**Table of films that contain copper with their work function and density of states near the Fermi level**

Calculations with LDA, run in VASP, provide the work function and density of states near the Fermi level of the 11 films that contain copper in the table below. A relaxation with r2SCAN precedes these calculations and supplies the structures.

| crystal | crystal structure | film | work function (eV) | DOS within 0.2 eV of the Fermi level (states/eV per atom) |
|---|---|---|---|---|
| Ni2Cu3(001) | C2/m | 3.9 Å | 5.0 | 1.926 |
| TiAlCoCu(110) | Pmm2 | 6.5 Å | 4.6 | 0.958 |
| Ni2Cu5(100) | C2/m | 8.2 Å | 4.9 | 0.691 |
| CuAuSnBi(11-20) | P3m1 | 6.5 Å | 4.7 | 0.513 |
| AlCu3(100) | Pmmn | 6.3 Å | 5.0 | 0.427 |
| Al2Cu(101) | I4/mcm | 5.6 Å | 4.6 | 0.405 |
| Cu3Sn(0001) | P6_3/mmc | 6.4 Å | 4.9 | 0.402 |
| Cu4Pd(010) | I4/m | 7.3 Å | 5.0 | 0.331 |
| CuAg(001) | P4/nmm | 14.3 Å | 4.8 | 0.307 |
| Cu2GeSe3(010) | Imm2 | 11.7 Å | 5.0 | 0.132 |
| Cu2SnTe3(010) | Imm2 | 12.9 Å | 4.7 | 0.100 |

We find no clear pattern between the work function and the density of states near the Fermi level in these crystals. The lowest density of states near the Fermi level belongs to Cu2SnTe3(010) (0.100 states/eV per atom), the highest density of states near the Fermi level to Ni2Cu3(001) (1.926 states/eV per atom).